## Table of band gap and formation energy for crystals of space group Pmm2 that contain oxygen

What follows is a table of band gap and formation energy for 12 crystals of space group Pmm2 that contain oxygen, computed with PBE in CP2K. Unlike the other columns, the mean atomic mass is simply worked out from the formula and is not a computed result.

```
crystal     band gap (eV)  formation energy (eV/atom)  mean atomic mass (u)
Ca2ZrTiO6            2.96                      -3.128                 31.52
HfSi3O8              3.34                      -2.650                 32.56
Sr2ScNbO6            1.41                      -3.075                 40.91
VWO5                 0.00                      -2.213                 44.97
CrW3O12              0.00                      -2.040                 49.72
ZrHf2TiO8            2.26                      -3.335                 52.01
KNb2BiO6             0.00                      -2.078                 52.99
Hf3GeO8              1.92                      -2.974                 61.34
Cs2TaNbO6            1.92                      -2.543                 63.57
BaSrSnPbO6           0.00                      -1.806                 64.69
BaSrHfPbO6           1.37                      -2.513                 70.66
ScTaPb2O6            2.55                      -2.401                 73.63
```

If you separate out the 4 crystals that contain hafnium, their mean band gap is 2.22 eV, compared with 1.10 eV for the rest. The band gap and the formation energy mostly move in opposite directions here, with a larger band gap usually meaning a lower formation energy. The tendency does not hold for ScTaPb2O6 and Sr2ScNbO6. Although ScTaPb2O6 has a larger band gap (2.55 eV against 1.41 eV), its formation energy (-2.401 eV/atom) is higher than that of Sr2ScNbO6 (-3.075 eV/atom).